### Lattice parameter c, formation energy, mean nearest-neighbour distance and density of states near the Fermi level for a set of crystals of space group Amm2 that contain silver

Below are 7 crystals of space group Amm2 that contain silver with their lattice parameter c, formation energy, mean nearest-neighbour distance and density of states near the Fermi level. The values come from calculations with PBE, run in SIESTA.

```
crystal     c (Å)  formation energy (eV/atom)  mean nearest-neighbour distance (Å)  DOS within 0.2 eV of the Fermi level (states/eV per atom)
CoAgB2     8.9193                        0.30                                 1.94                                                        0.4
Ca2AgSn   11.9444                       -0.49                                 3.16                                                        0.5
NiAgO4    10.7403                       -0.02                                 1.99                                                        0.6
Ti4Cu3Ag  12.1715                       -0.09                                 2.63                                                        0.6
YVCoAg    10.6286                        0.24                                 2.48                                                        0.7
CoAgO4    10.9321                       -0.11                                 1.97                                                        0.8
CuAgO4    10.1353                        0.21                                 2.02                                                        0.8
```

The lattice parameter c and the formation energy tend to move in opposite directions. A larger lattice parameter c mostly goes with a lower formation energy. The tendency does not hold for Ti4Cu3Ag and Ca2AgSn. The lattice parameter c of Ti4Cu3Ag is larger (12.1715 Å, against 11.9444 Å for Ca2AgSn). Its formation energy is higher (-0.09 eV/atom, against -0.49 eV/atom).